Below are the maximum gap near the Fermi level, change in volume per atom and distance to the site's neighbours of 6 point defects in crystals that contain cadmium. None of these numbers are measured. They come from PBEsol calculations done in VASP.

| crystal | crystal structure | defect | max. gap near the Fermi level (eV) | change in volume (%) | mean distance to neighbours (Å) |
|---|---|---|---|---|---|
| Cd3Te2Se | Imm2 | 10% Sb | 0.3 | -0.3 | 2.734 |
| CdSnO3 | C2/m | 5.56% N | 0.3 | 0.7 | 2.186 |
| CdCu2SnS4 | I-42m | Pb-doped, cell of 32 atoms | 0.5 | 0.9 | 2.567 |
| Cd5HgS6 | Pm | In-doped, cell of 24 atoms | 0.5 | 1.4 | 2.517 |
| Al4CdO7 | C2/c | 6.25% Hg | 2.3 | 2.1 | 2.176 |
| ZnCdSeS | P3m1 | I-doped, cell of 36 atoms | 0.6 | 3.8 | 2.899 |

The change in volume per atom and the maximum gap near the Fermi level broadly move together here. A larger change in volume per atom usually means a larger maximum gap near the Fermi level, though not in every case. I-doped ZnCdSeS goes against this. Its change in volume per atom is larger than that of Al4CdO7 with 6.25% Hg (3.8 % against 2.1 %), yet its maximum gap near the Fermi level is smaller (0.6 eV against 2.3 eV).